# Calculated values of maximum shift of a host atom and defect formation energy for point defects in crystals that contain fluorine

The table lists the maximum shift of a host atom and defect formation energy of 13 point defects in crystals that contain fluorine, calculated with SevenNet-l3i5 in SevenNet.

| crystal | crystal structure | defect | max. shift of a host atom (Å) | defect formation energy (eV) |
|---|---|---|---|---|
| CaAlF5 | C2/c | Al vacancy, cell of 27 atoms | 0.77 | 16.2 |
| Cs2CdHgF6 | Fm-3m | Cs vacancy, cell of 29 atoms | 0.13 | 4.9 |
| CsCaF3 | cubic perovskite | Cs vacancy, cell of 34 atoms | 0.12 | 4.6 |
| CaCuF4 | I4/mcm | Cu vacancy, cell of 23 atoms | 0.26 | 4.4 |
| SrF2 | fluorite | Li interstitial, cell of 25 atoms | 0.18 | 1.6 |
| PaNa3F8 | I4/mmm | He interstitial, cell of 25 atoms | 0.06 | 0.3 |
| BaZnPF | P4/nmm | Li interstitial, cell of 33 atoms | 0.41 | -0.1 |
| BaClF | P4/nmm | F vacancy, cell of 23 atoms | 0.12 | 5.3 |
| RbF | P6_3/mmc | Rb vacancy, cell of 31 atoms | 0.23 | -1.6 |
| CaClF | – | Ca vacancy (next to 6 Cl), sheet, cell of 35 atoms | 0.15 | 7.7 |
| LaOF | R-3m | Cu interstitial, cell of 25 atoms | 0.13 | 4.1 |
| BaSn2PbF8 | – | F vacancy (site 3 of 4), sheet, cell of 23 atoms | 0.62 | 4.1 |
| Li2TiF6 | P4_2/mnm | F vacancy (site 1 of 2), cell of 35 atoms | 0.35 | 4.3 |

The data gave no indication that the maximum shift of a host atom and the defect formation energy were related. For the 4 crystals that contain calcium, the defect formation energy averaged 8.2 eV. The other crystals averaged 2.5 eV. With 16.2 eV, the Al vacancy in CaAlF5 showed the highest defect formation energy of all entries. At the other end, the defect formation energy of the Rb vacancy in RbF was -1.6 eV.